The table below lists the maximum atomic spin moments of 11 crystals of space group C2/m that contain oxygen, as calculated with r2SCAN in VASP. Prior to these calculations, all structures were relaxed with PBE+U. The values of the mean atomic mass follow directly from the chemical formula and are not calculated results.

| crystal | mean atomic mass (u) | max. spin moment of an atom (μB) |
|---|---|---|
| SrZrV2O8 | 34 | 0.00 |
| K6Ni2O5 | 33 | 1.39 |
| Ti4V2Ag3O13 | 37 | 1.43 |
| Li3Ni4SbO8 | 32 | 1.66 |
| V2O3F | 28 | 1.84 |
| La2Cr2GeO9 | 43 | 2.35 |
| NbCo2WO8 | 44 | 2.90 |
| Na2MnO3 | 25 | 2.97 |
| BaMn2CoO6 | 40 | 3.24 |
| K2FeS2O6 | 27 | 3.67 |
| V2Mn5SbO12 | 35 | 4.40 |

The largest maximum atomic spin moment in the table is found for V2Mn5SbO12 (4.40 μB), the smallest for SrZrV2O8 (0.00 μB). No consistent connection is found between the maximum atomic spin moment and the mean atomic mass of the crystals listed. A mean maximum atomic spin moment of 3.54 μB is found for the 3 crystals that contain manganese, compared with 1.91 μB for the rest.